### Results for point defects in crystals that contain tellurium: outward shift of the neighbours and defect formation energy

This table collects outward shift of the neighbours and defect formation energy for 9 point defects in crystals that contain tellurium, all obtained from PBEsol calculations in GPAW 26.7.0.

\begin{tabular}{lrrrr}
\hline
crystal & crystal structure & defect & mean outward shift of neighbours (Å) & defect formation energy (eV) \\
\hline
BeGeTeC & I2\_12\_12\_1 & Te vacancy, +3\% biaxial strain in the (010) plane, cell of 31 atoms & -0.21 & 0.486 \\
TeSe5 & P1 & Se vacancy (site 5 of 5), cell of 29 atoms & -0.17 & 1.037 \\
MnBi2Te4 & – & Te vacancy (next to 3 Bi), sheet, cell of 27 atoms & -0.14 & 1.224 \\
BiSbTe3 & – & Te vacancy (next to 1 Bi and 2 Sb), sheet, cell of 19 atoms & -0.05 & 1.319 \\
Ti5Te4 & I4/m & Te vacancy, cell of 26 atoms & 0.00 & 2.148 \\
MoTe2 & – & Te-on-Mo antisite, sheet, cell of 36 atoms & 0.24 & 3.185 \\
RhTe2 & Pa-3 & Rh-on-Te antisite, cell of 24 atoms & -0.07 & 3.439 \\
ZrTi3P2Te4 & – & Ti vacancy (site 3 of 3), sheet, cell of 19 atoms & 0.07 & 3.763 \\
Na2Te & antifluorite & Na-on-Te antisite, cell of 24 atoms & 0.16 & 5.665 \\
\hline
\end{tabular}

Crystals with a higher defect formation energy mostly have a larger outward shift of the neighbours as well. The Rh-on-Te antisite in RhTe2 departs from the tendency relative to the Te vacancy in Ti5Te4: a higher defect formation energy (3.439 eV against 2.148 eV) with a smaller outward shift of the neighbours (−0.07 Å against 0.00 Å). Of all entries, the Te-on-Mo antisite in MoTe2 has the largest outward shift of the neighbours (0.24 Å). The smallest belongs to the Te vacancy in BeGeTeC (−0.21 Å). Conventions: neutral defects, atoms exchanged with the pure elements.